# Band gaps of crystals that contain arsenic

For 9 crystals that contain arsenic, the table gives band gaps. The values come from r2SCAN+rVV10 calculations that I run in VASP. For the structures, I rely on relaxations done with r2SCAN before the present calculations. No calculation goes into the mean atomic mass. The formula fixes it.

```json
[
  {"crystal": "Mg6Sb3As (R-3m)", "mean atomic mass (u)": 59, "band gap (eV)": 0.51},
  {"crystal": "Al2B6AsP7 (P3m1)", "mean atomic mass (u)": 26, "band gap (eV)": 0.00},
  {"crystal": "Ta2AsPO10 (C2)", "mean atomic mass (u)": 45, "band gap (eV)": 4.16},
  {"crystal": "Zr2BiAs3S12 (Pm)", "mean atomic mass (u)": 56, "band gap (eV)": 0.90},
  {"crystal": "In4As3P (Cm)", "mean atomic mass (u)": 89, "band gap (eV)": 0.28},
  {"crystal": "In7As6P (R3m)", "mean atomic mass (u)": 92, "band gap (eV)": 0.15},
  {"crystal": "AlGaAsN (Cm)", "mean atomic mass (u)": 46, "band gap (eV)": 0.00},
  {"crystal": "CuAsO (Pnma)", "mean atomic mass (u)": 51, "band gap (eV)": 0.00},
  {"crystal": "Al3SbAs2 (P3m1)", "mean atomic mass (u)": 59, "band gap (eV)": 1.01}
]
```

In this table, the band gap does not follow the mean atomic mass in any clear way.